Crystals of three elements: formation energy, Debye temperature and longitudinal speed of sound

MACE calculations at the MACE-MPA-0 level provide the formation energy, Debye temperature and longitudinal speed of sound listed here for 12 crystals of three elements.

| crystal | structure | formation energy (eV/atom) | elastic Debye temperature (K) | longitudinal speed of sound (km/s) |
|---|---|---|---|---|
| VCrB4 | Pmma | -0.55 | 1036 | 10.22 |
| Ti3NbO8 | Cmmm | -2.83 | 546 | 7.76 |
| GeSn3O8 | Cmmm | -1.79 | 552 | 6.86 |
| MgZnO2 | P3m1 | -2.17 | 471 | 6.68 |
| Ni4Si3Ge | R3 | -0.38 | 416 | 5.96 |
| LaScO3 | P2_1/m | -3.64 | 400 | 5.71 |
| Zr2InB | P6_3/mmc | -0.47 | 322 | 4.84 |
| TiTaSi2 | Pmm2 | -0.37 | 330 | 4.77 |
| Y3Sb2S | P-3m1 | -1.41 | 286 | 4.52 |
| SiGe7Sn2 | Cm | 0.05 | 271 | 4.45 |
| GeSn2C | P3m1 | 0.57 | 237 | 4.02 |
| Mn2CdTe3 | P-6m2 | -0.19 | 157 | 3.00 |

Formation energy and longitudinal speed of sound tend to move in opposite directions here: a higher longitudinal speed of sound mostly comes with a lower formation energy. Compared with LaScO3, VCrB4 has the higher longitudinal speed of sound (10.22 km/s against 5.71 km/s), yet its formation energy, at -0.55 eV/atom against -3.64 eV/atom, is higher. A mean formation energy of -2.61 eV/atom is found for the 4 crystals that contain oxygen, against -0.34 eV/atom for the others.